The table below lists the effective hole mass, energy above the bulk, band gap and effective electron mass of 13 single layers, calculated at the PBE+D3(BJ) level with the unnamed code.

```
crystal     hole mass (mₑ)  energy above the bulk (J/m²)  band gap (eV)  electron mass (mₑ)
Sb2Te3                 0.2                          0.47            0.8                0.10
W2MoSeS5               0.5                          0.55            1.8                0.42
WS2                    0.4                          0.55            1.9                0.31
Mo3Se2S4               0.6                          0.55            1.7                0.53
Hg3AsSe3SI             0.5                          0.40            1.8                0.40
SnS2                   0.5                          0.31            1.6                0.38
GeSnSe3S               0.4                          0.37            0.3                0.37
W4S3O5                 1.2                          0.44            1.5                0.39
ZnGa2S4                0.6                          0.30            1.2                0.20
ZrGeTe4                0.2                          0.54            0.6                0.44
HfS2                   0.3                          0.39            1.2                0.42
As2Te3                 0.3                          0.56            0.7                0.10
MoS2                   0.6                          0.53            1.8                0.47
```

Comparing the band gap with the energy above the bulk, we find no clear trend in this table. For the 3 crystals that contain molybdenum, the mean energy above the bulk amounts to 0.54 J/m², whereas the other crystals have a mean of 0.43 J/m². Of all entries, As2Te3 shows the highest energy above the bulk, 0.56 J/m², and ZnGa2S4 the lowest, 0.30 J/m².